The band gap, ionisation energy and mean nearest-neighbour distance given here for 12 films that contain cadmium are results of r2SCAN calculations run in GPAW.

| crystal | crystal structure | film | band gap (eV) | ionisation energy (eV) | mean nearest-neighbour distance (Å) |
|---|---|---|---|---|---|
| Tl2CdGeTe4(100) | I-42m | 12.5 Å | 1.05 | 5.519 | 2.86 |
| CdGeP2(110) | I-42d | 8.1 Å | 1.11 | 5.566 | 2.36 |
| CdS(10-10) | NiAs type | 6.6 Å | 1.25 | 5.891 | 2.67 |
| Cd2TeSe(100) | P4/nmm | 8.3 Å | 1.31 | 5.072 | 2.64 |
| Cd2PCl(11-20) | P3m1 | 6.4 Å | 1.45 | 5.545 | 2.49 |
| CdHgTeS(11-20) | P3m1 | 6.6 Å | 1.70 | 5.803 | 2.56 |
| CdPbSeS(11-20) | P3m1 | 8.1 Å | 1.75 | 5.595 | 2.62 |
| Cd3Se2S(100) | I-4m2 | 8.6 Å | 1.82 | 6.025 | 2.55 |
| ZnCd2TeSe2(11-20) | P3m1 | 8.8 Å | 1.84 | 5.802 | 2.54 |
| ZnCdSeS(010) | Pmc2_1 | 7.0 Å | 2.21 | 5.973 | 2.40 |
| CdTe(11-20) | wurtzite | 6.9 Å | 2.25 | 5.715 | 2.78 |
| CdF2(111) | fluorite | 12.5 Å | 3.91 | 8.598 | 2.33 |

Of all entries, CdF2(111) has the largest band gap (3.91 eV) and Tl2CdGeTe4(100) the smallest band gap (1.05 eV). Most crystals with a larger band gap also show a higher ionisation energy. The tendency does not hold for CdPbSeS(11-20) and CdS(10-10). Although CdPbSeS(11-20) has a larger band gap, 1.75 eV against 1.25 eV, its ionisation energy of 5.595 eV is lower than the 5.891 eV of CdS(10-10).